Table of density and mean nearest-neighbour distance for crystals of space group I4_1/amd

Calculated values of density and mean nearest-neighbour distance are tabulated for 12 crystals of space group I4_1/amd. The method is CHGNet 0.3.0 and the program the chgnet package. The mean atomic mass is not a calculated result. It follows from the formula.

| crystal | mean atomic mass (u) | density (g/cm³) | mean nearest-neighbour distance (Å) |
|---|---|---|---|
| HfO2 | 70 | 8.2 | 2.067 |
| SnO2 | 50 | 5.8 | 2.088 |
| SrCu2O2 | 49 | 5.5 | 1.978 |
| TiSe2 | 69 | 5.0 | 2.547 |
| LiGaO2 | 27 | 4.9 | 1.998 |
| Fe2SbO5 | 39 | 4.6 | 1.956 |
| Fe2AsO5 | 33 | 4.3 | 1.837 |
| VO2 | 28 | 4.0 | 1.938 |
| Fe2PO5 | 28 | 3.9 | 1.729 |
| TiO2 | 27 | 3.8 | 1.952 |
| TiAl | 37 | 3.8 | 2.749 |
| LiAlO2 | 16 | 3.4 | 1.916 |

The highest density belongs to HfO2 (8.2 g/cm³) and the lowest to LiAlO2 (3.4 g/cm³). There is a general tendency for the density to increase with the mean atomic mass. TiAl and LiGaO2 go against this: TiAl has the higher mean atomic mass (37 u against 27 u), yet its density is lower (3.8 g/cm³ against 4.9 g/cm³). The volume per atom of TiAl is 16.5 Å³, compared with 9.1 Å³ for LiGaO2. This larger volume outweighs its heavier atoms, so TiAl is the less dense. In the series Fe2PO5 3.9 g/cm³, Fe2AsO5 4.3 g/cm³, Fe2SbO5 4.6 g/cm³, only one element changes, going down a group, and the density rises at each step.